**Summary of band gap, mean nearest-neighbour distance, surface energy and electron affinity for films with (010) faces that contain oxygen**

All values in the table are calculated. They cover the band gap, mean nearest-neighbour distance, surface energy and electron affinity of 6 films with (010) faces that contain oxygen and come from LDA runs in the unnamed code.

| crystal | crystal structure | film | band gap (eV) | mean nearest-neighbour distance (Å) | surface energy (J/m²) | electron affinity (eV) |
|---|---|---|---|---|---|---|
| ZrSi3O8(010) | Cmmm | 9.4 Å | 2.23 | 1.76 | 1.36 | 4.7 |
| SnSiO4(010) | Cmmm | 15.9 Å | 1.66 | 1.83 | 1.51 | 5.8 |
| ZrTi3O8(010) | Cmmm | 9.8 Å | 1.55 | 1.89 | 1.08 | 5.8 |
| LuTaO4(010) | Pc | 10.1 Å | 3.68 | 1.96 | 1.11 | 3.9 |
| La2YScO6(010) | Cm | 5.6 Å | 2.59 | 2.13 | 1.29 | 1.6 |
| La3LuO6(010) | Cm | 7.7 Å | 2.82 | 2.21 | 1.16 | 1.5 |

Crystals with a larger band gap tend to have a smaller electron affinity. One exception is LuTaO4(010), whose band gap of 3.68 eV is larger than the 2.59 eV of La2YScO6(010), whilst its electron affinity, 3.9 eV, is larger than 1.6 eV. The band gap ranges from 1.55 eV for ZrTi3O8(010) to 3.68 eV for LuTaO4(010).